The mean nearest-neighbour distance, density of states near the Fermi level and formation energy of 13 crystals of space group P3m1 appear in the table that follows. They come from calculations with r2SCAN+rVV10, carried out in the unnamed plane-wave code. The mean atomic mass is simply worked out from the formula, and so stands apart from the calculated values.

\begin{tabular}{lrrrr}
\hline
crystal & mean nearest-neighbour distance (Å) & mean atomic mass (u) & DOS within 0.2 eV of the Fermi level (states/eV per atom) & formation energy (eV/atom) \\
\hline
CdGeCO & 2.011 & 53 & 0.6 & 0.41 \\
In3NiCu & 2.623 & 93 & 0.2 & -0.13 \\
Ti2MnSe2S4 & 2.421 & 49 & 0.1 & -1.27 \\
ZrSi2C3 & 1.870 & 31 & 0.3 & 0.41 \\
HfSi2C3 & 1.869 & 45 & 0.3 & 0.41 \\
TiSi2C3 & 1.828 & 23 & 0.4 & 0.34 \\
WSiC2 & 1.922 & 59 & 0.4 & 0.16 \\
In3NiAg & 2.689 & 102 & 0.2 & -0.09 \\
SrGeCO & 2.093 & 47 & 0.9 & 0.12 \\
GeSeS & 2.470 & 61 & 0.1 & -0.25 \\
MoSnTe4 & 2.838 & 121 & 0.5 & -0.02 \\
SiPb3C2 & 2.196 & 112 & 0.3 & 0.57 \\
CdSiP2 & 2.290 & 51 & 0.3 & -0.03 \\
\hline
\end{tabular}

The highest formation energy in the table belongs to SiPb3C2, at 0.57 eV/atom, and the lowest to Ti2MnSe2S4, at −1.27 eV/atom. Crystals with a larger mean nearest-neighbour distance tend, on the whole, to have a lower formation energy. This does not hold for every pair. Although the mean nearest-neighbour distance of MoSnTe4 (2.838 Å) is larger than that of Ti2MnSe2S4 (2.421 Å), the formation energy of MoSnTe4 is higher: −0.02 eV/atom against −1.27 eV/atom.